We calculated the effective electron mass and maximum zone-centre phonon frequency without LO shift of 6 crystals that contain bismuth with rev-vdW-DF2, using VASP. The results are collected in the table.

| crystal | structure | electron mass (mₑ) | max. phonon at Γ, no LO shift (cm⁻¹) |
|---|---|---|---|
| NbPb2BiO6 | Pmm2 | 0.541 | 800.9 |
| Bi2O3 | Fd-3m | 0.588 | 595.2 |
| LiBiO2 | P4mm | 0.653 | 470.1 |
| BiBrO | P4/nmm | 0.396 | 450.0 |
| Bi2SeO2 | R3m | 0.330 | 343.5 |
| Pb2Bi2Se5 | P-3m1 | 0.136 | 165.5 |

On the whole, the effective electron mass tended to be larger where the maximum zone-centre phonon frequency without LO shift was higher. An exception to this was found in NbPb2BiO6 compared with LiBiO2: 800.9 cm⁻¹ against 470.1 cm⁻¹ for the maximum zone-centre phonon frequency without LO shift, which is higher for NbPb2BiO6, but 0.541 mₑ against 0.653 mₑ for the effective electron mass, which is smaller for NbPb2BiO6. Of the crystals in the table, LiBiO2 had the largest effective electron mass (0.653 mₑ) and Pb2Bi2Se5 the smallest effective electron mass (0.136 mₑ).